Crystals of space group I-42m: minimum optical phonon frequency and lattice parameter a

Below you'll find minimum optical phonon frequency and lattice parameter a of 17 crystals of space group I-42m, as calculated with SevenNet-0 in SevenNet 0.13.0.

| crystal | min. optical phonon at Γ (cm⁻¹) | a (Å) |
|---|---|---|
| CaAg2SiO4 | 60.7 | 6.06 |
| ZnAg2SiS4 | 44.3 | 5.33 |
| Li2HgSiTe4 | 35.9 | 6.27 |
| TiZnCu2Se4 | 35.3 | 5.67 |
| Ag2HgGeSe4 | 17.2 | 6.00 |
| BaCaRu2O6 | −98.7 | 5.60 |
| KLaSn2O6 | −110.0 | 5.73 |
| SrCaTi2O6 | −110.1 | 5.48 |
| SrCaRu2O6 | −122.6 | 5.51 |
| SrCaZr2O6 | −135.3 | 5.77 |
| NaTi2BiO6 | −162.0 | 5.45 |
| BaAl2SnO6 | −188.5 | 5.50 |
| KScTi2O6 | −206.1 | 5.35 |
| KScHf2O6 | −208.1 | 5.57 |
| SrZrAl2O6 | −210.1 | 5.24 |
| SrHfAl2O6 | −220.1 | 5.23 |
| SrTiAl2O6 | −252.1 | 5.28 |

In general, a larger lattice parameter a comes with a higher minimum optical phonon frequency in this table. SrCaZr2O6 goes against this: its lattice parameter a is larger than that of ZnAg2SiS4 (5.77 Å against 5.33 Å), yet its minimum optical phonon frequency is lower, −135.3 cm⁻¹ against 44.3 cm⁻¹. Imaginary phonon frequencies show up as negative values in the table. Whenever one appears, the structure is not stable in the form that was calculated.